# Comparison of films with (100) faces by electron affinity, mean nearest-neighbour distance and surface energy

We calculate electron affinity, mean nearest-neighbour distance and surface energy for 8 films with (100) faces with r2SCAN, using VASP 6.6.1, and list them below.

| crystal | crystal structure | film | electron affinity (eV) | mean nearest-neighbour distance (Å) | surface energy (J/m²) |
|---|---|---|---|---|---|
| NaZnSb(100) | P4/nmm | 8.8 Å | 3.104 | 2.8200 | 0.41 |
| Li2CN2(100) | I4/mmm | 5.5 Å | 1.141 | 1.5330 | 0.44 |
| NaCuSe(100) | P4/nmm | 4.0 Å | 2.358 | 2.5084 | 0.46 |
| GaInAs2(100) | Pmn2_1 | 8.3 Å | 3.773 | 2.4794 | 0.51 |
| SiO2(100) | P4_12_12 | 5.0 Å | 2.304 | 1.6213 | 0.82 |
| HfO2(100) | I4_1/amd | 6.0 Å | 2.150 | 1.9755 | 1.26 |
| ZrTiPt2Si2(100) | Pmn2_1 | 3.8 Å | 4.348 | 2.5316 | 2.21 |
| TiSi(100) | Pnma | 6.5 Å | 2.914 | 2.4356 | 2.43 |

Of all entries, Li2CN2(100) shows the smallest electron affinity, 1.141 eV, and ZrTiPt2Si2(100) the largest electron affinity, 4.348 eV. A larger mean nearest-neighbour distance mostly goes with a larger electron affinity. Compare NaZnSb(100) with GaInAs2(100): the mean nearest-neighbour distance of NaZnSb(100) is larger at 2.8200 Å (against 2.4794 Å), but its electron affinity of 3.104 eV is smaller than the 3.773 eV of GaInAs2(100). The electron affinity of NaCuSe(100), 2.358 eV, differs clearly from that of ZrTiPt2Si2(100), 4.348 eV, although their mean nearest-neighbour distances are close (2.5084 Å and 2.5316 Å).